The distance to the site's neighbours, change in volume per atom and density of states near the Fermi level of point defects in crystals that contain yttrium

The distance to the site's neighbours, change in volume per atom and density of states near the Fermi level of 14 point defects in crystals that contain yttrium are listed below. They were computed with the unnamed plane-wave code, using r2SCAN.

\begin{tabular}{lrrrrr}
\hline
crystal & crystal structure & defect & mean distance to neighbours (Å) & change in volume (\%) & DOS within 0.4 eV of the Fermi level (states/eV per atom) \\
\hline
YC2 & I4/mmm & Hf-doped, cell of 24 atoms & 2.51 & -3.1 & 0.2 \\
YZr2Ti & P3m1 & 16.7\% Lu & 3.21 & 1.7 & 1.2 \\
YTaC2 & R-3m & Hf-doped, cell of 28 atoms & 2.31 & 1.1 & 0.2 \\
Y2AlSi2 & Immm & 10\% Ga & 2.56 & 0.6 & 0.4 \\
Y4TeSe2 & R-3m & 12.5\% P & 2.76 & -0.3 & 0.6 \\
Y3Pt4 & R-3 & Ag-doped, cell of 28 atoms & 2.93 & 0.5 & 0.4 \\
Y5Si3 & P6\_3/mcm & La-doped, cell of 32 atoms & 3.17 & 1.2 & 0.6 \\
YRu2Si2 & I4/mmm & Hf-doped, cell of 25 atoms & 3.18 & -1.7 & 0.4 \\
YAuGe & P6\_3mc & Zr-doped, cell of 24 atoms & 3.19 & -1.5 & 0.3 \\
Th3Y & Cu3Au type & Sr-doped, cell of 32 atoms & 3.68 & 1.2 & 1.5 \\
YB6 & Pm-3m & Al-doped, cell of 28 atoms & 2.01 & 6.8 & 0.1 \\
Y3SnC & Pm-3m & Cd-doped, cell of 40 atoms & 3.45 & 0.2 & 0.4 \\
YB4 & P4/mbm & Al-doped, cell of 40 atoms & 1.96 & 4.2 & 0.1 \\
Y2Ga8Cu & P4/mmm & Ge-doped, cell of 33 atoms & 3.04 & 0.2 & 0.3 \\
\hline
\end{tabular}

The distance to the site's neighbours of Sr-doped Th3Y is 3.68 Å, the largest in the table. The distance to the site's neighbours of Al-doped YB4 is 1.96 Å, the smallest. Crystals with a higher density of states near the Fermi level mostly have a larger distance to the site's neighbours as well. There are exceptions. Compare Y4TeSe2 with 12.5% P with Zr-doped YAuGe. The density of states near the Fermi level is higher for Y4TeSe2 with 12.5% P (0.6 states/eV per atom) than for Zr-doped YAuGe (0.3 states/eV per atom). Still, the distance to the site's neighbours of Y4TeSe2 with 12.5% P is smaller, at 2.76 Å against 3.19 Å.